**Effective electron mass and band gap of crystals of space group P1 that contain oxygen**

For this exercise I calculated the effective electron mass and band gap of 6 crystals of space group P1 that contain oxygen with r2SCAN+D3(BJ)-ATM, running the unnamed code, and collected the results in the table below. For the structures themselves I relied on a prior relaxation with r2SCAN. The mean atomic mass column is taken from the formula, not from the calculations.

```
crystal      mean atomic mass (u)  electron mass (mₑ)  band gap (eV)
ScGaSiGeO7                     30               0.468            4.6
ZrSi3Ge2O12                    28               0.590            5.1
Si2GeSnO8                      31               0.611            3.9
TiSiGeSnO8                     33               0.919            4.0
ZrHf3O8                        63               1.952            4.7
Ta5NbO15                       59               2.751            3.4
```

On the whole, mean atomic mass rises with effective electron mass in this table, though not in every case. Not every pair fits. The mean atomic mass of ZrSi3Ge2O12 is lower than that of ScGaSiGeO7 (28 u against 30 u), although the effective electron mass of ZrSi3Ge2O12 is larger (0.590 mₑ against 0.468 mₑ). Of all entries, Ta5NbO15 has the largest effective electron mass, at 2.751 mₑ, and ScGaSiGeO7 the smallest, at 0.468 mₑ.

Keep in mind that these calculations say nothing about whether each crystal can actually be made. Some are known only on paper.